# Overview of density and density of states near the Fermi level for crystals of space group P-6m2

Here we collect 7 crystals of space group P-6m2 and their density and density of states near the Fermi level. Every value was calculated with PBEsol, using the unnamed plane-wave code.

| crystal | density (g/cm³) | DOS within 0.2 eV of the Fermi level (states/eV per atom) |
|---|---|---|
| Al4AsPS3 | 3.00 | 0.167 |
| InCu4 | 8.92 | 0.283 |
| BaAlSi | 3.97 | 0.584 |
| Ir3Mo | 19.53 | 0.843 |
| AlMo4SiN2 | 7.84 | 0.967 |
| NbCo6Mo | 9.98 | 0.968 |
| Pt6RhIr | 20.55 | 1.836 |

There is a rough trend that the density of states near the Fermi level is higher where the density is higher. InCu4 and BaAlSi go the other way. Although the density of InCu4 (8.92 g/cm³) is higher than that of BaAlSi (3.97 g/cm³), the density of states near the Fermi level of InCu4 (0.283 states/eV per atom) is lower than that of BaAlSi (0.584 states/eV per atom). Pt6RhIr comes out with the highest density of states near the Fermi level, at 1.836 states/eV per atom, while Al4AsPS3 has the lowest density of states near the Fermi level, at 0.167 states/eV per atom.